In this exercise we work with 8 films with (010) faces, whose band gap, mean nearest-neighbour distance and ionisation energy were computed at the HSE06 level in the unnamed code.

| crystal | crystal structure | film | band gap (eV) | mean nearest-neighbour distance (Å) | ionisation energy (eV) |
|---|---|---|---|---|---|
| TaGaO4(010) | P2/c | 16.7 Å | 4.964 | 1.9032 | 8.66 |
| Mg2CdSeS2(010) | Cmc2_1 | 3.6 Å | 3.965 | 2.3996 | 6.78 |
| Ga2O3(010) | Pbcn | 5.0 Å | 2.917 | 1.8689 | 7.55 |
| Zn4CdTeSe4(010) | Imm2 | 8.2 Å | 1.934 | 2.4673 | 5.53 |
| Sc2TeS2(010) | Immm | 12.6 Å | 1.925 | 2.5835 | 5.82 |
| Ag2SiTe3(010) | Cmc2_1 | 7.6 Å | 1.851 | 2.5558 | 5.67 |
| Sr2MgSb2(010) | Cmc2_1 | 8.8 Å | 1.359 | 3.0108 | 3.41 |
| Sr2ZnBiP(010) | P2_1/m | 6.7 Å | 1.157 | 2.6719 | 4.06 |

The band gap ranges from 1.157 eV for Sr2ZnBiP(010) up to 4.964 eV for TaGaO4(010). As a rule, though not without exceptions, a larger band gap goes with a smaller mean nearest-neighbour distance in this table. Compare TaGaO4(010) with Ga2O3(010). With 4.964 eV against 2.917 eV, TaGaO4(010) has the larger band gap, and still its mean nearest-neighbour distance is larger: 1.9032 Å against 1.8689 Å.